Crystals of space group C2/m that contain selenium: density and volume per atom

Calculated density and volume per atom of 12 crystals of space group C2/m that contain selenium are given below. Method: PET-OMat-S+D3(BJ). Program: UPET 0.3.1. The column of mean atomic mass follows directly from each formula.

```
crystal       density (g/cm³)  mean atomic mass (u)  volume per atom (Å³)
GaSe                      5.1                 74.35                  24.4
ZrHfSn2Se4S4              5.5                 79.27                  23.8
GaInSe2                   5.6                 85.62                  25.2
Sb4Te4SeS                 6.2                110.85                  29.5
As2Te2Se                  6.2                 96.80                  25.8
HfSn2Se6                  6.5                 98.86                  25.4
Sb4Te5Se                  6.5                120.40                  30.8
HfSnSe4                   6.7                102.18                  25.2
BiSbTe2Se                 7.2                132.98                  30.8
Bi2TeSeS                  7.5                131.32                  29.1
Bi2TeSe2                  7.8                140.70                  30.1
WSeS                      8.7                 98.29                  18.8
```

WSeS has the highest density in the table (8.7 g/cm³), GaSe the lowest (5.1 g/cm³). In most cases, the higher the density, the higher the mean atomic mass.

One exception: WSeS, with density 8.7 g/cm³, has a mean atomic mass of 98.29 u, while Sb4Te5Se, with density 6.5 g/cm³, has 120.40 u. So WSeS has the higher density but its mean atomic mass is lower. Sb4Te5Se is less dense than WSeS although its atoms are heavier. Its volume per atom is 30.8 Å³, against 18.8 Å³ for WSeS. Since density is mean atomic mass divided by volume per atom, this accounts for the difference. The 3 crystals that contain bismuth have a mean density of 7.5 g/cm³, the others one of 6.3 g/cm³.